A table of maximum gap near the Fermi level and maximum atomic spin moment for point defects in crystals that contain nitrogen

For 7 point defects in crystals that contain nitrogen, the maximum gap near the Fermi level and maximum atomic spin moment given below were calculated with PBE in GPAW.

| crystal | crystal structure | defect | max. gap near the Fermi level (eV) | max. spin moment of an atom (μB) |
|---|---|---|---|---|
| SiGe5N8 | I-4 | N interstitial, cell of 29 atoms | 0.227 | 0.18 |
| ZnSiN2 | P3m1 | Sb-doped, +1.2% biaxial strain in the (0001) plane, cell of 36 atoms | 0.707 | 0.14 |
| ZrSi2N4 | Pm | 6.25% O | 1.127 | 0.22 |
| BN | – | Si-doped, sheet, cell of 32 atoms | 1.665 | 0.25 |
| Si3Ge3N8 | Pm | 12.5% C | 1.667 | 0.23 |
| Zr3Hf3N4O6 | Cm | 12.5% C | 1.983 | 0.17 |
| AlN | zinc blende | 12.5% Zn | 2.991 | 0.10 |

Among these crystals, the maximum gap near the Fermi level is largest for AlN with 12.5% Zn (2.991 eV) and smallest for the N interstitial in SiGe5N8 (0.227 eV). Between the maximum gap near the Fermi level and the maximum atomic spin moment of these crystals there is no clear connection. Of the crystals listed, 4 contain silicon. Their maximum gap near the Fermi level averages 0.932 eV, that of the others 2.213 eV.